Effective electron mass and minimum direct gap of crystals of four elements

The effective electron mass and minimum direct gap shown here for 8 crystals of four elements are calculated values. VASP was used, with LDA as the method. The crystal structures had been relaxed with PBE before these calculations. Unlike the other columns, the mean atomic mass follows directly from the formula.

| crystal | structure | electron mass (mₑ) | mean atomic mass (u) | minimum direct gap (eV) |
|---|---|---|---|---|
| KNaH2S2 | Pm | 0.358 | 21 | 2.6 |
| YScSi2O7 | C2 | 1.873 | 27 | 4.7 |
| Y2ScInN4 | I-4m2 | 0.299 | 49 | 0.7 |
| Ba2CaTi3O9 | P4/mmm | 0.564 | 40 | 1.9 |
| Ca2TiPbO6 | P4/mmm | 0.209 | 43 | 1.3 |
| Ge4SnTe4S | Cm | 0.161 | 95 | 0.4 |
| Sr3HfTi2O9 | P4/mmm | 0.614 | 45 | 2.0 |
| Sc2ZrSiO7 | Cmc2_1 | 3.415 | 29 | 2.2 |

Crystals with a larger minimum direct gap tend to have a larger effective electron mass as well. An exception is found for KNaH2S2 and Sr3HfTi2O9: the minimum direct gap of KNaH2S2 is larger (2.6 eV against 2.0 eV), yet its effective electron mass is smaller (0.358 mₑ against 0.614 mₑ). Among the listed crystals, 3 contain scandium. Their mean effective electron mass is 1.862 mₑ, against 0.381 mₑ for the others.